**Calculated volume per atom, band gap and formation energy of crystals of space group C2/m that contain oxygen**

Listed below are 19 crystals of space group C2/m that contain oxygen together with their volume per atom, band gap and formation energy, as calculated in Quantum ESPRESSO at the PBEsol level. The column of mean atomic masses needs no calculation, since it comes straight from the formula.

```
crystal       volume per atom (Å³)  band gap (eV)  mean atomic mass (u)  formation energy (eV/atom)
CsNa3O2                     19.282          1.393                  39.0                      −1.125
InAgO                       17.945          0.000                  79.6                      −0.413
In3Cu5O4                    16.006          0.000                  60.5                      −0.417
BaCO3                       15.471          4.285                  39.5                      −2.332
InBiO3                      14.804          1.594                  74.4                      −1.355
ZrO2                        14.692          4.417                  41.1                      −3.458
Sn2OF5                      14.406          1.824                  43.6                      −2.305
V2Cd2O7                     14.012          2.394                  39.9                      −1.994
V2MnO6                      12.865          0.366                  28.1                      −2.225
Zr2TiTaO8                   11.970          0.000                  44.9                      −3.180
Zr2TiNbO8                   11.908          0.000                  37.6                      −3.135
Ir3WO8                      10.784          0.000                  74.0                      −1.161
Ti3NbO8                     10.707          0.000                  30.4                      −3.017
Na2LiRh3O6                  10.365          1.200                  38.1                      −1.196
MgZn2CdSi2O8                10.181          2.235                  32.3                      −2.123
NaVO2                       10.024          0.000                  26.5                      −2.128
Mn5O8                       10.003          0.000                  31.0                      −1.737
CdSiO3                       9.910          0.659                  37.7                      −1.946
LiCrO2                       8.462          1.211                  22.7                      −2.126
```

The largest volume per atom in the table belongs to CsNa3O2, at 19.282 Å³, and the smallest to LiCrO2, at 8.462 Å³. There is a tendency, rather than a strict rule, for a higher mean atomic mass to accompany a larger volume per atom. Compare Ir3WO8 with CsNa3O2. The mean atomic mass is 74.0 u for Ir3WO8 and 39.0 u for CsNa3O2, so Ir3WO8 has the higher mean atomic mass, but its volume per atom is smaller: 10.784 Å³ against 19.282 Å³. Averaged over the 3 crystals that contain indium, the volume per atom is 16.252 Å³. For the remaining crystals it is 12.190 Å³.